The following table brings together 9 films with (001) faces, with minimum direct gap, ionisation energy and electron affinity for each, as calculated with WC in the program GPAW. The geometry of each crystal came from an earlier relaxation with r2SCAN, a method other than the one used for the values here.

| crystal | crystal structure | film | minimum direct gap (eV) | ionisation energy (eV) | electron affinity (eV) |
|---|---|---|---|---|---|
| Li4HN(001) | I4_1/a | 12.3 Å | 1.3 | 2.39 | 1.3 |
| PbS(001) | rock salt | 14.9 Å | 0.8 | 4.25 | 3.5 |
| PbSe(001) | rock salt | 9.2 Å | 0.8 | 4.46 | 3.7 |
| InAs(001) | Pa-3 | 11.1 Å | 0.4 | 4.71 | 4.3 |
| MgGeO3(001) | Pnma | 5.0 Å | 2.5 | 6.17 | 3.8 |
| TiO2(001) | Pnma | 4.5 Å | 2.1 | 6.28 | 4.2 |
| BeO(001) | P4_2/mnm | 13.4 Å | 5.6 | 6.99 | 1.4 |
| YAsO4(001) | I4_1/a | 11.1 Å | 3.9 | 7.35 | 3.5 |
| GeO2(001) | P4_12_12 | 18.0 Å | 2.3 | 7.99 | 5.8 |

As a rule, crystals with a higher ionisation energy here also have a larger minimum direct gap, though the pattern is not without exceptions. Not every crystal follows suit. Although InAs(001) exceeds Li4HN(001) in ionisation energy, with 4.71 eV against 2.39 eV, its minimum direct gap of 0.4 eV is smaller than that of Li4HN(001), which is 1.3 eV. A mean ionisation energy of 6.96 eV for the 5 crystals that contain oxygen stands against 3.95 eV for all the others.